# Crystals of two elements and their calculated formation energy, longitudinal speed of sound and transverse speed of sound

I ran PET-MAD-S 1.6 calculations in UPET 0.3.1 for 11 crystals of two elements, and the table gives the resulting formation energy, longitudinal speed of sound and transverse speed of sound.

```
crystal               formation energy (eV/atom)  longitudinal speed of sound (km/s)  transverse speed of sound (km/s)
In2Pt (antifluorite)                     -0.6077                                3.31                               1.4
TaW (Cmmm)                               -0.0600                                3.98                               2.0
WMo2 (Fmmm)                              -0.0006                                5.07                               2.9
BN (zinc blende)                         -1.3627                               15.59                              10.2
W6Mo (C2/m)                              -0.0039                                4.67                               2.6
CdSb4 (P2_1/c)                            0.0207                                2.80                               1.4
LiAu4 (R-3m)                             -0.1998                                2.92                               1.2
W4Mo3 (Fmm2)                             -0.0024                                4.87                               2.7
Th3Y (Cu3Au type)                        -0.0025                                2.63                               1.5
Pt3Sn (Cu3Au type)                       -0.3885                                3.67                               1.6
BaSi2 (P4_332)                           -0.4385                                4.76                               2.8
```

Within this table, knowing the longitudinal speed of sound of a crystal tells one little about its formation energy. At the upper end of the formation energy values is CdSb4 with 0.0207 eV/atom. At the lower end is BN with -1.3627 eV/atom.